### Calculated mean nearest-neighbour distance and density of crystals that contain magnesium

We ran SevenNet-0 calculations in SevenNet 0.13.0 on 18 crystals that contain magnesium and collected their mean nearest-neighbour distance and density in the table below. We list the mean atomic mass for reference only, since it comes from the formula and not from the calculations.

| crystal | structure | mean atomic mass (u) | mean nearest-neighbour distance (Å) | density (g/cm³) |
|---|---|---|---|---|
| MgPb | Pmma | 116 | 3.258 | 7.232 |
| MgAgAuSn | F-43m | 112 | 2.963 | 9.286 |
| Mg2PbTe2Se | Cm | 98 | 2.745 | 4.664 |
| MgAg4Sn | F-43m | 96 | 2.949 | 7.754 |
| MgSiSb2 | I-42d | 74 | 2.674 | 3.946 |
| MgGeSe3 | R-3 | 67 | 2.598 | 4.788 |
| Mg6Sb3As | R-3m | 59 | 2.727 | 3.509 |
| MgHfN2 | P3m1 | 58 | 2.077 | 7.689 |
| Mg5PbSe3S3 | Cm | 55 | 2.526 | 3.414 |
| MgMnGe | P4/nmm | 51 | 2.586 | 5.180 |
| Mg3Zn5O8 | P3m1 | 33 | 1.999 | 4.439 |
| MgGeN2 | P2_1/c | 31 | 1.921 | 4.103 |
| MgFe4NiO8 | R3m | 31 | 1.980 | 4.655 |
| MgNi2O4 | I4_1/a | 29 | 1.920 | 4.756 |
| Mg2ScNbO6 | P4/mmm | 28 | 2.091 | 3.658 |
| Mg3P2 | Pn-3m | 27 | 2.619 | 2.023 |
| Na2MgGeO4 | C2/m | 26 | 2.066 | 4.021 |
| Mg5Cu2O7 | I4/mmm | 26 | 2.104 | 4.439 |

Crystals with a higher mean atomic mass tend to have a larger mean nearest-neighbour distance as well, though this is a tendency and not a strict rule. An exception to watch for is MgHfN2. Its mean atomic mass of 58 u is above the 27 u of Mg3P2, and still its mean nearest-neighbour distance (2.077 Å) is smaller than that of Mg3P2 (2.619 Å). We see the same kind of break with MgGeN2 and Mg5Cu2O7 too. For mean atomic mass, MgGeN2 has 31 u and Mg5Cu2O7 has 26 u, so the mean atomic mass of MgGeN2 is higher. For mean nearest-neighbour distance, however, MgGeN2 has 1.921 Å and Mg5Cu2O7 has 2.104 Å, which means the mean nearest-neighbour distance of MgGeN2 is smaller. For Mg6Sb3As the mean atomic mass is 59 u and the mean nearest-neighbour distance is 2.727 Å. For MgHfN2 the mean atomic mass is almost the same, 58 u, but the mean nearest-neighbour distance is 2.077 Å. Of all the entries, MgPb has the largest mean nearest-neighbour distance, at 3.258 Å, and MgNi2O4 has the smallest, at 1.920 Å.